### The Poisson's ratio, elastic constant C12 and elastic constant C44 of crystals of space group Pm-3m

In the table that follows, 11 crystals of space group Pm-3m are listed together with their Poisson's ratio, elastic constant C12 and elastic constant C44, as calculated with PET-OMat-S in UPET 0.3.1.

| crystal | Poisson's ratio | C12 (GPa) | C44 (GPa) |
|---|---|---|---|
| MgIr3N | 0.35 | 171.16 | 72 |
| MnIr3N | 0.35 | 164.30 | 67 |
| Al3RhN | 0.38 | 158.70 | 65 |
| TiCo3C | 0.36 | 136.08 | 42 |
| Al8Pt3Ru5 | 0.25 | 115.58 | 112 |
| Zr4CN3 | 0.24 | 110.67 | 128 |
| Co3PbN | 0.30 | 104.27 | 68 |
| Mn4C | 0.28 | 99.90 | 86 |
| Cd3PbSe4 | 0.29 | 29.17 | 22 |
| Ca3SiN | 0.21 | 27.37 | 39 |
| Sc3BBi | 0.18 | 25.01 | 53 |

The values of the Poisson's ratio extend from 0.18, obtained for Sc3BBi, up to 0.38, obtained for Al3RhN. As a rule, though not without exceptions, the crystals with the higher elastic constants C12 are also those with the higher Poisson's ratios. Comparison of Zr4CN3 with Cd3PbSe4 shows a departure from this pattern. The elastic constant C12 of Zr4CN3 is higher (110.67 GPa compared with 29.17 GPa), whereas its Poisson's ratio is lower (0.24 compared with 0.29).